Point defects in crystals that contain molybdenum: distance to the site's neighbours and density of states near the Fermi level

The table lists distance to the site's neighbours and density of states near the Fermi level for 13 point defects in crystals that contain molybdenum. All values were calculated at the PBEsol level with VASP.

```
crystal      crystal structure                                            defect  mean distance to neighbours (Å)  DOS within 0.4 eV of the Fermi level (states/eV per atom)
Ti3Mo3Si2C4               P3m1                                          11.1% Hf                             2.21                                                      0.467
Mo                         bcc                        Fe-doped, cell of 32 atoms                             2.70                                                      0.665
NiMo                    P4/mmm  6.25% W, +1.6% biaxial strain in the (001) plane                             2.63                                                      1.016
TaRuWMo                  F-43m                        Au-doped, cell of 32 atoms                             2.78                                                      0.762
Co2Mo              cubic Laves                        Cu-doped, cell of 24 atoms                             2.33                                                      1.559
NbMo2                    P-3m1                                            25% Ta                             2.76                                                      0.564
MoN                    WC type                        As-doped, cell of 36 atoms                             2.38                                                      0.522
Mo3Si                    Pm-3n                                           4.17% W                             2.83                                                      0.482
WMoN                    I4_1md                                             10% B                             2.13                                                      0.557
TiMoN                   I4_1md                                            10% Bi                             2.52                                                      0.680
TaWMo2                    P2/m                                          12.5% Zr                             2.78                                                      0.470
MoP                   P6_3/mmc                                           6.25% S                             2.44                                                      0.422
W7Mo                      Pm-3                                          12.5% Pb                             2.89                                                      0.513
```

There is no evident relation between distance to the site's neighbours and density of states near the Fermi level among these crystals. Among the crystals listed, distance to the site's neighbours is largest for W7Mo with 12.5% Pb and smallest for WMoN with 10% B, with 2.89 Å and 2.13 Å respectively.